Using VASP 6.6.1 with PBEsol, the Young's modulus and transverse speed of sound of 12 crystals that contain niobium were calculated, and they are listed in the following table. Whether all of these crystals can be made is not shown by the calculations, and some exist only on paper.

| crystal | Young's modulus (GPa) | transverse speed of sound (km/s) |
|---|---|---|
| NbV3 (Fm-3m) | 83 | 2.01 |
| NbPt (R-3m) | 236 | 2.43 |
| NbInS2O2 (P2_1) | 97 | 2.66 |
| TaNbIn2O8 (P2) | 182 | 3.07 |
| Nb6CoRh (Pm-3) | 238 | 3.13 |
| Ti2NbGe6 (C222) | 259 | 3.84 |
| BaNaHfNbO6 (F-43m) | 263 | 3.98 |
| TaNbP4 (Cm) | 282 | 4.03 |
| Sc2TaNbO8 (Immm) | 244 | 4.03 |
| NbAl6W (Cmmm) | 238 | 4.04 |
| NbW2Si6 (C222) | 392 | 4.38 |
| NbMoC2 (P4/mmm) | 503 | 4.90 |

As a tendency, the transverse speed of sound increases with the Young's modulus, so crystals with a higher Young's modulus mostly show a higher transverse speed of sound. Compared with NbAl6W, BaNaHfNbO6 has a higher Young's modulus (263 GPa against 238 GPa) but a lower transverse speed of sound (3.98 km/s against 4.04 km/s), which runs against the trend. Although NbPt and NbAl6W are close in Young's modulus (236 GPa against 238 GPa), their transverse speeds of sound are clearly apart: 2.43 km/s for NbPt and 4.04 km/s for NbAl6W.